## A computational survey of band gap and lattice parameter a in crystals of space group P-4m2 that contain antimony

Using VASP 6.6.1 at the LAK level, we have calculated the band gap and lattice parameter a of 9 crystals of space group P-4m2 that contain antimony. The results are collected in the table below. The mean atomic mass is not a calculated quantity but follows directly from the chemical formula.

```
crystal	mean atomic mass (u)	band gap (eV)	a (Å)
Al2SbAs	63	1.319	4.24
B2SbAs	55	1.286	3.59
Al2SbP	52	1.246	4.15
GaAlSb2	85	0.788	4.43
Ga2SbP	73	0.528	4.16
Ta5NbSb2	155	0.000	5.34
AlSbAs2	75	0.000	4.23
In2SbAs	107	0.000	4.56
GaInSb2	107	0.000	4.58
```

A higher mean atomic mass is, for the most part, accompanied by a larger lattice parameter a. B2SbAs and Al2SbP run counter to this tendency. The mean atomic mass of B2SbAs (55 u) exceeds that of Al2SbP (52 u), whereas the lattice parameter a of B2SbAs (3.59 Å) is smaller than that of Al2SbP (4.15 Å). Across the table, the lattice parameter a spans from 3.59 Å in B2SbAs up to 5.34 Å in Ta5NbSb2.